## Table of volume per atom, transverse speed of sound, bulk modulus and Young's modulus: crystals that contain yttrium

The table below lists the volume per atom, transverse speed of sound, bulk modulus and Young's modulus of 14 crystals that contain yttrium, as calculated with SevenNet-0 in SevenNet 0.13.0.

| crystal | structure | volume per atom (Å³) | transverse speed of sound (km/s) | bulk modulus (GPa) | Young's modulus (GPa) |
|---|---|---|---|---|---|
| Y2TiNiO6 | P2_1/c | 11.49 | 3.5 | 153 | 177 |
| YScSi2O7 | C2/m | 12.55 | 4.0 | 139 | 151 |
| Lu2YAlO6 | R-3 | 12.65 | 3.1 | 132 | 182 |
| YScTaNbO8 | P2 | 12.65 | 2.9 | 138 | 130 |
| Y2ScAlO6 | P-6m2 | 13.00 | 3.9 | 159 | 174 |
| Y3Sc2GaN6 | Cm | 13.05 | 3.9 | 164 | 208 |
| Ca2YRuO6 | C2/m | 13.35 | 3.4 | 138 | 138 |
| YHfNi4 | F-43m | 14.48 | 2.0 | 154 | 103 |
| Y3InPN3 | P4/mmm | 16.82 | 3.4 | 114 | 165 |
| YAl3 | Cu3Au type | 19.38 | 2.9 | 77 | 82 |
| Y4BrCl3O4 | I4mm | 20.30 | 2.3 | 28 | 52 |
| YScAl2As4 | I4/mmm | 21.39 | 2.4 | 83 | 73 |
| Na2YS2F | Cmmm | 21.90 | 2.8 | 54 | 58 |
| YBi2 | Cmce | 30.70 | 1.2 | 54 | 36 |

Of all the crystals listed, Y3Sc2GaN6 has the highest bulk modulus (164 GPa) and Y4BrCl3O4 the lowest (28 GPa). By and large, Young's modulus and bulk modulus rise together in this table, with a higher Young's modulus usually meaning a higher bulk modulus. The tendency has exceptions. One is Lu2YAlO6, which has a higher Young's modulus than YHfNi4 (182 GPa against 103 GPa) but a bulk modulus of 132 GPa, lower than the 154 GPa of YHfNi4. A similar departure is seen with Y3InPN3 and YScTaNbO8. The Young's modulus of Y3InPN3 is higher than that of YScTaNbO8, 165 GPa against 130 GPa, but its bulk modulus, 114 GPa, is lower than that of YScTaNbO8, which is 138 GPa.